### Calculated density and volume per atom of crystals that contain nickel

Calculated values (PBE, VASP) of the density and volume per atom are listed for 11 crystals that contain nickel. No calculation is needed for the mean atomic mass, which follows from the formula.

| crystal | density (g/cm³) | mean atomic mass (u) | volume per atom (Å³) |
|---|---|---|---|
| K2Ni (antifluorite) | 1.9 | 45.6 | 40.0 |
| Al4Ni (I4/mmm) | 3.5 | 33.3 | 15.9 |
| Ti3NiSi4 (P4mm) | 4.6 | 39.3 | 14.2 |
| Al2Ni (C2/m) | 4.5 | 37.6 | 13.9 |
| NiSi3 (I4/mmm) | 4.6 | 35.7 | 13.0 |
| Ni3Cl (Cu3Au type) | 7.1 | 52.9 | 12.4 |
| Al4Co3Ni (Im-3m) | 6.1 | 42.9 | 11.8 |
| NiSi (Pmmn) | 6.2 | 43.4 | 11.7 |
| NiSi (P2_13) | 6.2 | 43.4 | 11.5 |
| Ni2Si (P6/mmm) | 7.1 | 48.5 | 11.3 |
| Ni4Cu (P6_3/mmc) | 8.9 | 59.7 | 11.1 |

Range of the volume per atom: from 11.1 Å³ for Ni4Cu to 40.0 Å³ for K2Ni. The volume per atom tends to be smaller where the density is higher. Ni3Cl and NiSi (Pmmn) go against this. Ni3Cl has the higher density (7.1 g/cm³ against 6.2 g/cm³), yet its volume per atom is larger: 12.4 Å³ against 11.7 Å³. Mean atomic mass: 52.9 u for Ni3Cl, 43.4 u for NiSi (Pmmn). Since density equals mean atomic mass over volume per atom, the heavier atoms of Ni3Cl make it denser than NiSi (Pmmn) despite its larger volume per atom.